# Exercise: mean nearest-neighbour distance and density across crystals of two elements

The table below lists the calculated mean nearest-neighbour distance and density of 20 crystals of two elements, obtained with rev-vdW-DF2 in VASP 6.6.1.

\begin{tabular}{lrrr}
\hline
crystal & structure & mean nearest-neighbour distance (Å) & density (g/cm³) \\
\hline
Nb3Au & Cmmm & 2.8035 & 11.120 \\
NbRu & CsCl type & 2.7327 & 10.252 \\
FePd & CsCl type & 2.6170 & 9.764 \\
WSe2 & CdI2 type & 2.5626 & 9.210 \\
FeSe & Pnma & 2.3337 & 8.015 \\
TiZn2 & cubic Laves & 2.6511 & 6.656 \\
ZrB2 & P6/mmm & 2.0651 & 6.111 \\
InSe & C2/m & 2.7025 & 6.025 \\
FeS & P-62c & 2.2218 & 5.758 \\
AsI3 & R-3 & 2.8390 & 5.142 \\
BaSe & rock salt & 3.2995 & 5.000 \\
PbCl2 & Cmce & 2.9104 & 4.891 \\
Sb2S3 & P-3m1 & 2.7220 & 4.549 \\
SeI2 & rutile & 2.8300 & 4.525 \\
SiGe & zinc blende & 2.4246 & 3.810 \\
As2S3 & P2\_1/c & 2.3051 & 3.604 \\
CoCl2 & C2/m & 2.4054 & 3.588 \\
AsF5 & P6\_3/mmc & 1.7247 & 3.229 \\
Na2Te & antifluorite & 3.1442 & 3.011 \\
GeH4 & Pmma & 1.0782 & 1.890 \\
\hline
\end{tabular}

No clear connection between density and mean nearest-neighbour distance can be read from these values. Averaged over the 3 crystals that contain iron, the density comes to 7.846 g/cm³, compared with 5.448 g/cm³ for the rest. The density ranges from 1.890 g/cm³ for GeH4 up to 11.120 g/cm³ for Nb3Au.